The minimum direct gap and effective electron mass given here for 8 crystals that contain cadmium are calculated values (mBJ, VASP). All crystal structures were relaxed beforehand with PBEsol. Mean atomic masses were computed from the formula of each crystal and are not results of the calculations.

| crystal | minimum direct gap (eV) | mean atomic mass (u) | electron mass (mₑ) |
|---|---|---|---|
| Mg2Zn3CdSe6 (P3m1) | 2.508 | 69.25 | 0.228 |
| CdZnS2 (P3m1) | 2.868 | 60.48 | 0.265 |
| Zn2CdS3 (P3m1) | 2.970 | 56.56 | 0.278 |
| MgZnCd2S4 (P3m1) | 2.903 | 55.34 | 0.327 |
| Mg2Zn3CdS6 (P3m1) | 3.343 | 45.79 | 0.343 |
| Mg2ZnCdS4 (R-3m) | 2.883 | 44.33 | 0.348 |
| Mg2Zn3CdO6 (P3m1) | 1.637 | 37.76 | 0.560 |
| CdPO3 (R3) | 3.100 | 38.28 | 0.925 |

The effective electron mass ranges from 0.228 mₑ for Mg2Zn3CdSe6 to 0.925 mₑ for CdPO3. Crystals with a higher mean atomic mass tend to have a smaller effective electron mass, although not without exception. CdPO3 and Mg2Zn3CdO6 do not follow this trend. CdPO3 has the higher mean atomic mass (38.28 u against 37.76 u), but its effective electron mass is larger (0.925 mₑ against 0.560 mₑ). In the series Mg2Zn3CdO6 0.560 mₑ, Mg2Zn3CdS6 0.343 mₑ, Mg2Zn3CdSe6 0.228 mₑ, one element is replaced by the next member down its group, and the effective electron mass decreases at each step. The 5 crystals that contain sulfur have a mean effective electron mass of 0.312 mₑ, compared with 0.571 mₑ for the others. Mg2Zn3CdO6 and CdPO3 have nearly the same mean atomic mass (37.76 u and 38.28 u) but clearly different values of effective electron mass (0.560 mₑ and 0.925 mₑ).